**Table of computed minimum direct gaps for crystals of four elements**

We compute the minimum direct gaps of 15 crystals of four elements with HSE06+D3(BJ), using VASP, and collect the results in the table below. A preceding relaxation with PBEsol provides the crystal structures used here. The mean atomic mass column reflects the composition only and is not a result of the calculations.

```
crystal,mean atomic mass (u),minimum direct gap (eV)
Al2Ga3InSb6 (P3m1),92,0.7
InCuSn2P4 (I-4),67,1.1
Al2In3SbAs4 (Cm),82,1.2
BeCdTeSe (P3m1),82,1.2
AlBAsN (R3m),32,1.5
MgGeCS (Pmm2),35,1.5
CaGaSnH (P3m1),57,1.5
CaGeCS (Pmm2),39,1.6
AlBSbAs (R3m),59,1.9
CdPbTeSe (P3m1),132,2.1
AlInCu2O4 (P2/m),42,2.7
LuCuBrN (P3m1),83,3.4
LuCuNCl (P3m1),72,3.8
AlGaCu2O4 (P-3m1),36,3.9
Li2Ag2BrCl3 (R3m),52,4.0
```

In this set, the mean atomic mass does not follow the minimum direct gap in any evident way. The 5 crystals that contain copper have a mean minimum direct gap of 3.0 eV, and the remaining ones a mean minimum direct gap of 1.7 eV. Li2Ag2BrCl3 has the largest minimum direct gap in the table (4.0 eV), and Al2Ga3InSb6 has the smallest minimum direct gap (0.7 eV).